This table gathers the density, density of states near the Fermi level and mean nearest-neighbour distance of 7 crystals that contain copper, all computed at the PBE level with VASP.

| crystal | density (g/cm³) | DOS within 0.2 eV of the Fermi level (states/eV per atom) | mean nearest-neighbour distance (Å) |
|---|---|---|---|
| Co2CuAuAs2 (P-4m2) | 10.0 | 0.8 | 2.4108 |
| Cu3Pt2 (I4/mmm) | 14.3 | 0.6 | 2.5737 |
| CoNi2Cu4 (Imm2) | 8.9 | 1.0 | 2.4827 |
| La2CuSnO6 (R-3) | 6.9 | 0.3 | 2.1438 |
| CuO2 (Cmcm) | 5.5 | 1.0 | 1.9699 |
| CuAu2Pt3 (C2/m) | 18.3 | 0.5 | 2.7357 |
| BaCuP (P6_3/mmc) | 5.4 | 0.1 | 2.7391 |

Of all the entries, CuAu2Pt3 shows the highest density and BaCuP the lowest: 18.3 g/cm³ against 5.4 g/cm³. Knowing the mean nearest-neighbour distance of one of these crystals says little about its density. CuAu2Pt3 and BaCuP have nearly the same mean nearest-neighbour distance, 2.7357 Å and 2.7391 Å, but clearly different densities: 18.3 g/cm³ and 5.4 g/cm³.